**Table of change in volume per atom and distance to the site's neighbours for point defects in crystals that contain magnesium**

The table lists the change in volume per atom and distance to the site's neighbours of 21 point defects in crystals that contain magnesium, calculated with PET-OMat-S in UPET 0.3.1.

```
crystal     crystal structure                                            defect  change in volume (%)  mean distance to neighbours (Å)
MgZn4Cd3O8               P3m1                                          12.5% Ni                 -0.17                           2.0199
Mg3Zn2O5                 Immm                        Ga-doped, cell of 50 atoms                  0.48                           2.0677
LiMgP            half-Heusler                        Si-doped, cell of 48 atoms                  0.58                           2.6179
MgZn3Te4                 Amm2  25% Sb, −0.75% biaxial strain in the (001) plane                  1.11                           2.7023
Mg2ZnO3                  P2/m                        Au-doped, cell of 48 atoms                  2.06                           2.3212
Mg3As2                  P-3m1                        Te-doped, cell of 30 atoms                  2.35                           3.0004
MgCdS2                   P3m1                        Se-doped, cell of 36 atoms                  0.81                           2.6060
MgZnO2                   R-3m                        Li-doped, cell of 28 atoms                 -0.74                           2.1659
Mg4TiN4                 P-43m                                           6.25% C                  1.09                           2.2352
MgTiGeO5                 Amm2                        Cu-doped, cell of 48 atoms                  0.49                           2.1895
MgZn4CdO6                  Cm                        Mn-doped, cell of 24 atoms                  1.03                           2.0980
MgSiP2                  I-42d                        Be-doped, cell of 40 atoms                 -1.98                           2.2822
MgHgS2                   P3m1                                            25% Ga                 -1.45                           2.3645
MgSiO3                   C2/c                                          12.5% Sb                  4.10                           1.9965
PrMg2             cubic Laves                                          12.5% Ca                  0.43                           3.6745
MgHgSe2                   R3m                        Te-doped, cell of 28 atoms                  1.64                           2.8062
MgZnCd2Te4                I-4                                          6.25% Bi                  0.69                           2.8000
MgZn3O4                  P3m1                        Fe-doped, cell of 32 atoms                  0.43                           2.0391
MgAlGaO4                 Imma                        Sb-doped, cell of 28 atoms                  5.11                           2.1982
MgNi2O4                I4_1/a                                            25% Mn                  2.31                           1.9353
BaMgSe2                  R-3m                         P-doped, cell of 28 atoms                 -0.03                           2.6933
```

At 3.6745 Å, the distance to the site's neighbours of PrMg2 with 12.5% Ca is the largest in the table. That of MgNi2O4 with 25% Mn, at 1.9353 Å, is the smallest. Across these crystals, the change in volume per atom gives no clear guide to the distance to the site's neighbours.

With almost equal change in volume per atom, 2.35 % for Te-doped Mg3As2 and 2.31 % for MgNi2O4 with 25% Mn, the two differ clearly in distance to the site's neighbours: 3.0004 Å against 1.9353 Å. A mean distance to the site's neighbours of 2.1031 Å holds for the 10 crystals that contain oxygen, and one of 2.7075 Å for the others.